## Elastic constant C13, density and effective hole mass for a set of crystals of three elements

The elastic constant C13, density and effective hole mass were calculated for 10 crystals of three elements. The method is PBEsol. The program is VASP.

| crystal | structure | C13 (GPa) | density (g/cm³) | hole mass (mₑ) |
|---|---|---|---|---|
| Ca2PI | R-3m | 20 | 3.451 | 0.6 |
| LiSbS2 | P-3m1 | 20 | 3.994 | 0.7 |
| Al4Sb3As | P-4m2 | 43 | 4.116 | 0.2 |
| NaLi5Bi2 | P3m1 | 6 | 4.451 | 0.2 |
| Mg2TeSe | R-3m | 33 | 4.618 | 0.3 |
| Cs2PdC2 | P-3m1 | 10 | 4.640 | 0.6 |
| Ga2HgTe4 | I-4 | 25 | 6.440 | 0.1 |
| LiTaO3 | P4/mbm | 51 | 6.924 | 1.8 |
| CdPbS2 | R-3m | 56 | 7.059 | 0.5 |
| HfSnO4 | P-42_1m | 154 | 8.120 | 1.7 |

The density and the elastic constant C13 tend to rise together. A higher density mostly goes with a higher elastic constant C13. The tendency does not hold for Cs2PdC2 and Al4Sb3As. The density of Cs2PdC2 is higher (4.640 g/cm³, against 4.116 g/cm³ for Al4Sb3As). Its elastic constant C13 is lower (10 GPa, against 43 GPa). The elastic constant C13 ranges from 6 GPa for NaLi5Bi2 to 154 GPa for HfSnO4.